## Crystals of four elements: band gaps

For 11 crystals of four elements, the band gaps given here were computed at the B3LYP+D3(BJ) level using the unnamed plane-wave code. The geometries were taken from an earlier relaxation performed with PBE. The mean atomic mass requires no calculation beyond the chemical formula of each crystal.

<table>
<tr><th>crystal</th><th>structure</th><th>mean atomic mass (u)</th><th>band gap (eV)</th></tr>
<tr><td>Tl4CdAs4Se</td><td>R3m</td><td>130.86</td><td>0.000</td></tr>
<tr><td>In4CdAs4Se</td><td>R3m</td><td>95.03</td><td>0.331</td></tr>
<tr><td>Mg2WGeO6</td><td>R3</td><td>40.11</td><td>3.238</td></tr>
<tr><td>Al2Ga3InN6</td><td>Cm</td><td>38.50</td><td>3.318</td></tr>
<tr><td>HfTi2SnO8</td><td>I-4</td><td>43.41</td><td>4.136</td></tr>
<tr><td>Mg2GeSnO6</td><td>R3</td><td>33.59</td><td>4.974</td></tr>
<tr><td>ZrHfTi2O8</td><td>I-4</td><td>41.12</td><td>5.095</td></tr>
<tr><td>Mg2TiGeO6</td><td>R3</td><td>26.51</td><td>5.109</td></tr>
<tr><td>SiGeN2O</td><td>P2_1</td><td>28.95</td><td>5.472</td></tr>
<tr><td>Mg2SiGeO6</td><td>R3</td><td>24.53</td><td>6.571</td></tr>
<tr><td>ZrHfSi2O8</td><td>I-4m2</td><td>37.82</td><td>6.752</td></tr>
</table>

A larger band gap usually goes with a lower mean atomic mass in this table. ZrHfSi2O8 and Mg2TiGeO6 run counter to this tendency. ZrHfSi2O8 has the larger band gap of the two, 6.752 eV against 5.109 eV, but a higher mean atomic mass, 37.82 u against 26.51 u. Averaged over the 8 crystals that contain oxygen, the band gap is 5.168 eV. The remaining crystals average 1.216 eV.